# Volume per atom and density for a set of crystals of three elements

This table gives calculated values of the volume per atom and density for 17 crystals of three elements. The calculations used SevenNet-l3i5 as implemented in SevenNet. The mean atomic mass follows from the formula alone and does not come from the calculations.

| crystal | structure | mean atomic mass (u) | volume per atom (Å³) | density (g/cm³) |
|---|---|---|---|---|
| B6PN5 | Cm | 13.8 | 6.68 | 3.4 |
| TaCrC2 | R-3m | 64.2 | 9.89 | 10.8 |
| Ge5SnN8 | R-3m | 42.4 | 10.87 | 6.5 |
| Li7InO4 | Pmmm | 18.9 | 11.49 | 2.7 |
| ZrHfO4 | Pban | 55.6 | 11.50 | 8.0 |
| Mg3CdF8 | Amm2 | 28.1 | 12.49 | 3.7 |
| Mg2Sn3O8 | P6_3mc | 41.0 | 12.62 | 5.4 |
| CaCO3 | R-3c | 20.0 | 12.71 | 2.6 |
| HfSiC2 | R3m | 57.6 | 13.58 | 7.1 |
| WMoO6 | Cmm2 | 47.0 | 14.57 | 5.4 |
| BaCa2F6 | P-3m1 | 36.8 | 16.10 | 3.8 |
| GaSbO4 | P3_121 | 42.6 | 16.38 | 4.3 |
| Sr4Al6O13 | I-43m | 31.3 | 16.67 | 3.1 |
| In5As4P | I-4m2 | 90.5 | 29.03 | 5.2 |
| SiGe4Sn5 | R3m | 91.2 | 29.24 | 5.2 |
| Ge2Sb2Te5 | Cm | 114.1 | 32.24 | 5.9 |
| Sr2ZnBi2 | Ibam | 131.7 | 34.84 | 6.3 |

On the whole, the mean atomic mass and the density rise together: where the mean atomic mass is higher, the density is mostly higher too. The trend does not hold everywhere. Compared with Ge5SnN8, In5As4P has a higher mean atomic mass (90.5 u against 42.4 u), but its density is lower (5.2 g/cm³ against 6.5 g/cm³). The lower density of In5As4P comes from the room its atoms occupy. Its volume per atom is 29.03 Å³, compared with 10.87 Å³ for Ge5SnN8, and this more than offsets the heavier atoms, because density is mean atomic mass over volume per atom. SiGe4Sn5 is another exception: it has the higher mean atomic mass (91.2 u against 55.6 u for ZrHfO4), yet its density is lower, at 5.2 g/cm³ compared with 8.0 g/cm³. SiGe4Sn5 is less dense than ZrHfO4 even though its atoms are heavier. The reason is the volume per atom, which is 29.24 Å³ for SiGe4Sn5 and 11.50 Å³ for ZrHfO4. Since density is mean atomic mass divided by this volume, the larger volume outweighs the heavier atoms. Grouping the table shows a mean density of 6.8 g/cm³ among the 3 crystals that contain carbon and of 4.9 g/cm³ among the remainder. Among these crystals, the density is highest for TaCrC2 and lowest for CaCO3, at 10.8 g/cm³ and 2.6 g/cm³ respectively.